Each of the 8 cadmium-doped crystals in the table was calculated with r2SCAN in VASP 6.6.1, and the rows give the resulting gap between filled and empty levels and substitution energy.

| crystal | crystal structure | defect | gap between filled and empty levels (eV) | substitution energy (eV) |
|---|---|---|---|---|
| Sc4In3N7 | C2/m | Cd-doped, cell of 28 atoms | 0.000 | 1.911 |
| Sc2GaN3 | Cmc2_1 | Cd-doped, cell of 36 atoms | 0.000 | 6.011 |
| Zn2Sn2SbAs3 | C2 | Cd-doped, cell of 32 atoms | 0.070 | 0.302 |
| ZnInAsSe | R3m | Cd-doped, cell of 28 atoms | 0.597 | 0.016 |
| GaIn2AsP2 | Cm | Cd-doped, cell of 36 atoms | 0.000 | 1.067 |
| ZnSiAs2 | I-42d | Cd-doped, cell of 32 atoms | 1.403 | 0.490 |
| CuAgHgSiSe4 | I-4 | Cd-doped, cell of 32 atoms | 0.239 | -0.968 |
| AlInP2 | I-42d | Cd-doped, cell of 32 atoms | 0.000 | 1.382 |

Crystals with a higher substitution energy tend to have a smaller gap between filled and empty levels. The tendency does not hold for Cd-doped ZnSiAs2 compared with Cd-doped CuAgHgSiSe4. With 0.490 eV its substitution energy is higher than the -0.968 eV of Cd-doped CuAgHgSiSe4, while its gap between filled and empty levels of 1.403 eV is larger than 0.239 eV. Splitting the table into the 3 crystals that contain zinc and the rest gives mean gap between filled and empty levels values of 0.690 eV and 0.048 eV.

The energies listed are for neutral defects, where atoms are exchanged with the pure elements.